Outward shift of the neighbours and maximum shift of a host atom of point defects in crystals that contain antimony

For 14 point defects in crystals that contain antimony, the outward shift of the neighbours and maximum shift of a host atom were computed at the PBEsol level with VASP 6.6.1. The table gives the results.

| crystal | crystal structure | defect | mean outward shift of neighbours (Å) | max. shift of a host atom (Å) |
|---|---|---|---|---|
| Al3SbAs2 | I-4m2 | Sb vacancy, cell of 29 atoms | -0.47 | 0.572 |
| InAlSb2 | Cm | In vacancy (site 2 of 3), cell of 35 atoms | -0.39 | 0.502 |
| CaMn2Sb2 | P-3m1 | Sb vacancy, −2.4% biaxial strain in the (0001) plane, cell of 29 atoms | -0.41 | 0.480 |
| NaTlSb2Te4 | P-1 | Sb vacancy, cell of 31 atoms | -0.10 | 0.350 |
| AlB2Sb2As | P3m1 | Al vacancy, cell of 23 atoms | -0.24 | 0.303 |
| AlIn2SbAs2 | P3m1 | Sb-on-Al antisite, cell of 24 atoms | 0.19 | 0.262 |
| In2SbP | R3m | P-on-Sb antisite, cell of 28 atoms | -0.20 | 0.201 |
| AlIn3SbAs3 | R3m | Al-on-Sb antisite, cell of 32 atoms | -0.10 | 0.191 |
| NiSbS | P2_13 | Sb-on-S antisite, cell of 24 atoms | 0.14 | 0.158 |
| Ge2Sb2Se5 | – | Sb-on-Ge antisite, sheet, cell of 36 atoms | 0.07 | 0.131 |
| In7Au4Sb | Amm2 | Au-on-In antisite (site 3 of 5), cell of 24 atoms | -0.04 | 0.111 |
| SbTe2 | CdI2 type | Sb-on-Te antisite, cell of 27 atoms | -0.05 | 0.093 |
| Cu4SbAs | P4mm | Cu vacancy (next to 1 As, 4 Cu and 4 Sb), cell of 23 atoms | -0.02 | 0.061 |
| InSb3Te3Se3 | – | Te-on-Se antisite (site 2 of 3), sheet, cell of 20 atoms | 0.02 | 0.039 |

The maximum shift of a host atom spans from 0.039 Å for the Te-on-Se antisite in InSb3Te3Se3 to 0.572 Å for the Sb vacancy in Al3SbAs2. The maximum shift of a host atom and the outward shift of the neighbours tend to move in opposite directions. Where the maximum shift of a host atom is larger, the outward shift of the neighbours is mostly smaller. An exception appears between the Sb-on-Al antisite in AlIn2SbAs2 (maximum shift of a host atom 0.262 Å, outward shift of the neighbours 0.19 Å) and the Sb-on-Te antisite in SbTe2 (maximum shift of a host atom 0.093 Å, outward shift of the neighbours -0.05 Å). The maximum shift of a host atom is larger for the Sb-on-Al antisite in AlIn2SbAs2, but its outward shift of the neighbours is larger. Averaged over the 5 crystals that contain aluminium, the maximum shift of a host atom is 0.366 Å. The remaining crystals average 0.180 Å.